10 crystals that contain copper are listed below with their net spin moment per atom and degree of spin polarisation near the Fermi level. All values were calculated with LDA in Quantum ESPRESSO. Before these calculations, each structure was relaxed with PBEsol.

| crystal | structure | net moment per atom (μB) | degree of spin polarisation (%) |
|---|---|---|---|
| CoCuW6 | Pm-3 | 0.1 | 11 |
| LaCoCuGe2 | I-4m2 | 0.2 | 31 |
| Ni3Cu4 | I4/mmm | 0.1 | 40 |
| NiCu2Ru | P4/mmm | 0.4 | 41 |
| MgCuO2 | Pmn2_1 | 0.2 | 45 |
| Co3Cu2 | P-3m1 | 0.9 | 50 |
| Al2Co3Cu3 | Amm2 | 0.3 | 50 |
| CoCu3 | R-3m | 0.4 | 53 |
| Co2NiCu2 | R3m | 0.7 | 54 |
| CoCu | R-3m | 0.8 | 66 |

In most cases, the net spin moment per atom is larger where the degree of spin polarisation near the Fermi level is higher. Co2NiCu2 runs against this: its degree of spin polarisation near the Fermi level is higher than that of Co3Cu2 (54 % against 50 %), yet its net spin moment per atom is smaller (0.7 μB against 0.9 μB). The highest degree of spin polarisation near the Fermi level belongs to CoCu, at 66 %. The lowest degree of spin polarisation near the Fermi level belongs to CoCuW6, at 11 %.